Listed below are the ionisation energy and band gap of 13 films that contain barium. The numbers come from calculations with PBEsol as the method and VASP as the code.

```
crystal          crystal structure                     film  ionisation energy (eV)  band gap (eV)
BaZnF4(010)                 Cmc2_1                    7.3 Å                     7.3            4.6
BaSeO3(010)                 P2_1/m                    5.6 Å                     6.3            4.4
BaTa2O6(100)                  Pbam                   12.2 Å                     5.9            2.7
BaAg2SnSe4(010)               I222                    3.7 Å                     5.7            1.8
BaPbTe2(110)                     –  10 Å, Pb at the surface                     5.3            0.8
BaCO3(100)                    C2/m                   10.1 Å                     5.3            3.9
BaZn2AsP(101)                    –    8 Å, P at the surface                     4.5            0.7
BaSe(001)                rock salt                   13.1 Å                     4.2            1.7
BaLa2ZrO6(001)              P2_1/c                   12.0 Å                     4.2            2.7
Ba3Sr2S5(110)                    –  11 Å, Sr at the surface                     4.1            1.5
BaPCl(010)                      Cc                    4.7 Å                     3.7            1.2
BaCa2As2(100)               Cmc2_1                    6.9 Å                     3.5            0.3
BaAgAs(11-20)             P6_3/mmc                    9.1 Å                     3.4            0.5
```

In most pairs of crystals, the one with the higher ionisation energy also has the larger band gap. BaPbTe2(110) and BaSe(001) go against this tendency: BaPbTe2(110) has the higher ionisation energy (5.3 eV against 4.2 eV), yet its band gap is smaller, 0.8 eV against 1.7 eV.

Likewise, the ionisation energy of BaZn2AsP(101) is higher than that of Ba3Sr2S5(110), with 4.5 eV against 4.1 eV, while the band gap of BaZn2AsP(101) is smaller, at 0.7 eV against 1.5 eV. Splitting the table into the 3 crystals that contain arsenic and the rest gives mean ionisation energy values of 3.8 eV and 5.2 eV.